### Results for crystals that contain iridium: formation energy, density, minimum optical phonon frequency and maximum zone-centre phonon frequency without LO shift

For 11 crystals that contain iridium, the table gives the formation energy, density, minimum optical phonon frequency and maximum zone-centre phonon frequency without LO shift as we calculate them with r2SCAN, using the unnamed plane-wave code.

```
crystal     structure  formation energy (eV/atom)  density (g/cm³)  min. optical phonon at Γ (cm⁻¹)  max. phonon at Γ, no LO shift (cm⁻¹)
Al3Ir2          P-3m1                     -0.8520            9.978                              133                                   369
HfIr3      Cu3Au type                     -0.8457           20.471                              132                                   175
LaIrGe3          I4mm                     -0.7746            9.122                               93                                   252
TaIrGe   half-Heusler                     -0.6985           13.821                              180                                   208
Al3CuIr          P3m1                     -0.6579            7.336                              145                                   380
Al2RhIr          P3m1                     -0.3723           10.039                               64                                   389
YIr5           P6/mmm                     -0.3020           16.912                              -45                                   214
PtIrW2           Pmm2                     -0.2829           20.849                              103                                   190
CuIr2W         P4/mmm                     -0.1146           18.773                              104                                   233
IrSe2          rutile                     -0.1138            9.342                              -93                                   282
Fe2IrSn         F-43m                     -0.0429           12.043                              163                                   215
```

We see maximum zone-centre phonon frequency without LO shift and density move in opposite directions in most rows: a crystal with a higher maximum zone-centre phonon frequency without LO shift usually has a lower density. The tendency does not hold for Al2RhIr and LaIrGe3. Although Al2RhIr has the higher maximum zone-centre phonon frequency without LO shift of the two, 389 cm⁻¹ against 252 cm⁻¹, its density of 10.039 g/cm³ is higher than the 9.122 g/cm³ of LaIrGe3. The density is highest for PtIrW2, at 20.849 g/cm³, and lowest for Al3CuIr, at 7.336 g/cm³. Negative values in the phonon table stand for imaginary frequencies. They tell us that this form of the structure is not stable.